**Table of Fermi velocity and density of states near the Fermi level for crystals of the Cu3Au type**

The 10 crystals of the Cu3Au type in the table come with their Fermi velocity and density of states near the Fermi level. These are PBEsol results from Elk. All calculations start from structures relaxed with r2SCAN. Note on the mass column: these values come from the formulas, not from the calculations.

| crystal | mean atomic mass (u) | mean Fermi velocity (×10⁵ m/s) | DOS within 0.2 eV of the Fermi level (states/eV per atom) |
|---|---|---|---|
| TaIr3 | 189 | 5.92 | 0.38 |
| MnCo3 | 58 | 2.14 | 1.78 |
| Pt3Rh | 172 | 3.46 | 1.80 |
| NbRh3 | 100 | 5.21 | 0.57 |
| VRu3 | 89 | 4.39 | 1.18 |
| TaRu3 | 121 | 4.78 | 1.12 |
| VAu3 | 160 | 2.88 | 0.92 |
| TiAl3 | 32 | 5.20 | 0.59 |
| VRh3 | 90 | 4.84 | 0.60 |
| TaZn3 | 94 | 5.87 | 0.32 |

Of all entries, Pt3Rh has the highest density of states near the Fermi level, 1.80 states/eV per atom. TaZn3 has the lowest one, 0.32 states/eV per atom. On the whole, the density of states near the Fermi level is lower in crystals whose Fermi velocity is higher. VRu3 breaks the pattern when set beside VAu3. Its Fermi velocity is higher (4.39 ×10⁵ m/s against 2.88 ×10⁵ m/s). Its density of states near the Fermi level, however, is higher (1.18 states/eV per atom against 0.92 states/eV per atom).